Listed in the table are the band gap, ionisation energy and electron affinity of 7 films that contain phosphorus, computed with PBE using the CP2K code. Keep in mind that a different method, PBEsol, was used to relax the crystal structures before these calculations were done.

\begin{tabular}{lrrrrr}
\hline
crystal & crystal structure & film & band gap (eV) & ionisation energy (eV) & electron affinity (eV) \\
\hline
Al2AsP(11-20) & R3m & 7.9 Å & 1.270 & 5.683 & 4.413 \\
In3AsP2(11-20) & P3m1 & 4.2 Å & 1.728 & 5.370 & 3.642 \\
Al2In3P5(100) & I-4m2 & 6.1 Å & 0.388 & 5.273 & 4.885 \\
Ga5As3P2(11-20) & R3m & 3.9 Å & 1.680 & 5.237 & 3.557 \\
Al6Sb3As2P(010) & Cm & 12.5 Å & 0.645 & 4.955 & 4.310 \\
In3SbP2(100) & I-4m2 & 4.3 Å & 1.072 & 4.772 & 3.700 \\
In5SbAs2P2(100) & I-4m2 & 8.6 Å & 0.724 & 4.669 & 3.945 \\
\hline
\end{tabular}

As a rule, though not without exceptions, the crystals whose electron affinity is larger have a smaller band gap. Look at Al2AsP(11-20) and In5SbAs2P2(100) to see that the rule is not strict: Al2AsP(11-20) has a larger electron affinity (4.413 eV against 3.945 eV), but a larger band gap (1.270 eV against 0.724 eV). The 3 crystals that contain aluminium have a mean band gap of 0.768 eV, while the rest average 1.301 eV. The band gap ranges from 0.388 eV for Al2In3P5(100) up to 1.728 eV for In3AsP2(11-20).